For 7 crystals of four elements, the Young's modulus, density, elastic constant C12 and elastic constant C44 were calculated with PBEsol using VASP 6.6.1 and are given below.

| crystal | Young's modulus (GPa) | density (g/cm³) | C12 (GPa) | C44 (GPa) |
|---|---|---|---|---|
| CaMg2SbAs (P-3m1) | 77.1 | 3.73 | 32.56 | 35.44 |
| Ga2CdSiAs4 (I-42m) | 95.4 | 5.18 | 49.54 | 49.27 |
| Sr2HfTiO6 (I4/m) | 222.1 | 6.55 | 96.80 | 61.84 |
| ZrPbSeO2 (P4/mmm) | 137.2 | 7.31 | 109.29 | 20.50 |
| Ba2MnCrO6 (P4/mmm) | 274.9 | 6.67 | 130.57 | 136.35 |
| NbVAg2O6 (Fm-3m) | 199.4 | 6.67 | 146.45 | 60.92 |
| TiAlIrRu (F-43m) | 359.3 | 11.12 | 148.91 | 139.71 |

Crystals with a higher elastic constant C12 tend to have a higher density as well. The tendency is not followed by NbVAg2O6 and ZrPbSeO2. Although the elastic constant C12 of NbVAg2O6 is higher (146.45 GPa against 109.29 GPa), its density is lower than that of ZrPbSeO2 (6.67 g/cm³ against 7.31 g/cm³). Although the elastic constant C12 is almost equal for NbVAg2O6 (146.45 GPa) and TiAlIrRu (148.91 GPa), the density differs markedly, being 6.67 g/cm³ and 11.12 g/cm³ respectively. Values of density extend from 3.73 g/cm³, calculated for CaMg2SbAs, up to 11.12 g/cm³, calculated for TiAlIrRu.